The table below gives the ionisation energy, surface energy, band gap and electron affinity of 12 films with (001) faces, all calculated with PBE in Quantum ESPRESSO.

```
crystal       crystal structure    film  ionisation energy (eV)  surface energy (J/m²)  band gap (eV)  electron affinity (eV)
YSc4N5(001)                I4/m   4.6 Å                     3.2                    1.0            0.6                     2.6
BaO2(001)                I4/mmm   6.9 Å                     4.4                    0.2            2.6                     1.8
ZnBi(001)                  Pbca   8.5 Å                     4.1                    0.1            0.3                     3.8
HfSnO4(001)              P2_1/c   5.4 Å                     6.9                    1.2            2.3                     4.5
CaO(001)              rock salt   4.8 Å                     3.9                    0.6            2.6                     1.3
CdAs(001)                  Pbca  12.2 Å                     4.5                    0.3            0.4                     4.1
CaSe(001)             rock salt   8.9 Å                     4.8                    0.4            2.3                     2.5
BiVO4(001)               I4_1/a   5.9 Å                     7.3                    0.3            2.6                     4.7
MgS(001)              rock salt  13.1 Å                     5.5                    0.4            2.7                     2.8
Na4SnS4(001)            P-42_1c   7.0 Å                     5.9                    0.3            2.1                     3.8
ZrTiO4(001)                P2_1  15.4 Å                     4.3                    2.1            2.7                     1.6
TiO2(001)                  Pbcn   4.9 Å                     7.0                    0.8            2.5                     4.5
```

No crystal in the table exceeds the ionisation energy of BiVO4(001), which is 7.3 eV, and none falls below that of YSc4N5(001), which is 3.2 eV. On the whole, the electron affinity is larger where the ionisation energy is higher. Compared with ZnBi(001), CaSe(001) has the higher ionisation energy (4.8 eV against 4.1 eV) and yet the smaller electron affinity (2.5 eV against 3.8 eV).